## Table of maximum atomic spin moment and gap between filled and empty levels for point defects in crystals that contain magnesium

So far I have finished 6 point defects in crystals that contain magnesium. The table shows their maximum atomic spin moment and gap between filled and empty levels, all calculated with PW91 in SIESTA 5.4.2.

| crystal | crystal structure | defect | max. spin moment of an atom (μB) | gap between filled and empty levels (eV) |
|---|---|---|---|---|
| BaMgCl2F2 | Cm | Se-doped, cell of 24 atoms | 0.677 | 0.543 |
| CaMgZnO3 | P3m1 | Zn vacancy, cell of 23 atoms | 0.486 | 0.103 |
| Li6MgCl8 | Fm-3m | Cl vacancy (6-fold site), cell of 29 atoms | 0.125 | 0.313 |
| MgZnO2 | R-3m | Zn vacancy, cell of 27 atoms | 0.175 | 0.000 |
| MgCO3 | R-3c | Mg vacancy, cell of 39 atoms | 0.159 | 0.000 |
| Mg2ZnCdO4 | P3m1 | Mg vacancy (site 2 of 2), cell of 31 atoms | 0.527 | 0.000 |

The maximum atomic spin moment ranges from 0.125 μB for the Cl vacancy in Li6MgCl8 to 0.677 μB for Se-doped BaMgCl2F2. As far as these results go, there is no clear link between gap between filled and empty levels and maximum atomic spin moment.